### A comparison of crystals that contain aluminium by minimum direct gap and formation energy

In the table I have put together the minimum direct gap and formation energy of 15 crystals that contain aluminium. I calculated every value myself in VASP at the N12 level. Calculations like these do not show whether all of these crystals can actually be made, and some of them exist only on paper.

| crystal | minimum direct gap (eV) | formation energy (eV/atom) |
|---|---|---|
| Al3As2P (Imm2) | 1.631 | −0.3871 |
| LiAlCd2Se4 (I-42m) | 1.722 | −0.7375 |
| Al3SbAs2 (Imm2) | 1.102 | −0.2048 |
| AlCd2AuSe4 (I-42m) | 0.312 | −0.4484 |
| AlCd2AgSe4 (I-42m) | 0.885 | −0.5187 |
| AlGaAu2O4 (R-3m) | 2.138 | −1.5143 |
| AlInAu2O4 (R-3m) | 1.718 | −1.3101 |
| AlGaInN3 (P3m1) | 1.035 | −0.4021 |
| Al3BiAs2 (Imm2) | 0.621 | −0.0929 |
| AlN (R3m) | 4.415 | −1.2524 |
| AlN (rock salt) | 5.982 | −1.1598 |
| AlAgSiS4 (I-4) | 3.421 | −0.6543 |
| AlGaInAs3 (P3m1) | 0.269 | −0.2510 |
| AlN (wurtzite) | 4.496 | −1.2663 |
| AlN (NiAs type) | 5.430 | −0.9953 |

When I compared the minimum direct gap with the formation energy, a larger minimum direct gap was most of the time linked to a lower formation energy. An example that breaks the pattern is Al3SbAs2 compared with AlCd2AuSe4. Its minimum direct gap (1.102 eV) is larger than that of AlCd2AuSe4 (0.312 eV), and still its formation energy (−0.2048 eV/atom) is higher than the −0.4484 eV/atom of AlCd2AuSe4. I split the table into the 4 crystals that contain arsenic and the rest. The first group has a mean formation energy of −0.2339 eV/atom, the second one of −0.9327 eV/atom. At the top of the range for formation energy is Al3BiAs2 with −0.0929 eV/atom, and at the bottom is AlGaAu2O4 with −1.5143 eV/atom.